We calculated formation energy and volume per atom for 10 crystals that contain arsenic with PBEsol, using SIESTA, and put the results in the table below.

```
crystal	formation energy (eV/atom)	volume per atom (Å³)
NbAsS4 (I-4)	-0.390	25.7
Ga4As3 (R-3m)	-0.071	19.3
GaB3As4 (R3m)	0.040	16.0
Al3SbAs2 (P3m1)	-0.317	25.2
AlGaIn4As6 (Cm)	-0.252	26.6
ScAs (P6_3/mmc)	-1.184	24.6
Ag6SbAsO8 (P23)	-0.523	14.7
Ga2In2Sb3As (Pm)	-0.123	30.5
NaZn4As3 (P4/mmm)	-0.138	20.3
Al2In2As3P (Pmm2)	-0.331	24.9
```

If you try to line up formation energy against volume per atom here, no pattern really shows up. Averaged over the 3 crystals that contain indium, volume per atom comes to 27.3 Å³. For all the others it's 20.8 Å³.